In the table, calculated values of the volume per atom and lattice parameter c are given for 7 crystals of space group Cm that contain hydrogen. The calculations were performed with MACE at the MACE-MPA-0 level. The mean atomic mass was determined from the formula of each crystal, not from the calculations.

```
crystal    volume per atom (Å³)  c (Å)  mean atomic mass (u)
VCrH                      9.050  4.392                  34.6
TiMoH                    11.632  4.489                  48.3
TaVH                     11.464  4.537                  77.6
CsCuH4SO5                13.967  4.663                  26.0
CsKH4SO5                 16.037  4.772                  24.0
CsLiH4SO5                13.748  4.845                  21.3
CsAgH4SO5                15.661  4.849                  29.7
```

A tendency is observed for the lattice parameter c to be larger where the volume per atom is larger. TiMoH goes against this: its volume per atom is larger than that of TaVH (11.632 Å³ against 11.464 Å³), yet its lattice parameter c is smaller (4.489 Å against 4.537 Å). The lattice parameter c ranges from 4.392 Å for VCrH to 4.849 Å for CsAgH4SO5.